## Crystals of space group Imm2 and their maximum zone-centre phonon frequency without LO shift and Young's modulus

Below are the maximum zone-centre phonon frequency without LO shift and Young's modulus of 12 crystals of space group Imm2. All values come from MACE-MPA-0+D3(BJ) calculations run in MACE.

```
crystal     max. phonon at Γ, no LO shift (cm⁻¹)  Young's modulus (GPa)
Cd4HgTe5                                   152.4                     30
CdHg4Te4S                                  222.4                     34
Al2SeS2                                    436.0                     62
Al2GaSbAs2                                 339.8                     82
Al2BSbAs2                                  443.1                     87
Mo2TeS3                                    465.2                     94
Mg3Zn4O7                                   589.2                    115
BaSc2TiO6                                  713.0                    140
TaNbSb2                                    233.6                    202
Ge3Sn3N8                                   755.2                    256
YScInN3                                    527.2                    285
TaNbN2                                     540.5                    429
```

Among these crystals, Ge3Sn3N8 has the highest maximum zone-centre phonon frequency without LO shift (755.2 cm⁻¹) and Cd4HgTe5 the lowest (152.4 cm⁻¹). Where the maximum zone-centre phonon frequency without LO shift is higher, the Young's modulus is usually higher too. Against this trend, Al2BSbAs2 has a higher maximum zone-centre phonon frequency without LO shift than TaNbSb2 (443.1 cm⁻¹ and 233.6 cm⁻¹), but its Young's modulus of 87 GPa is lower than the 202 GPa of TaNbSb2. On average, the maximum zone-centre phonon frequency without LO shift comes to 280.0 cm⁻¹ for the 3 crystals that contain tellurium, against 508.6 cm⁻¹ for the rest.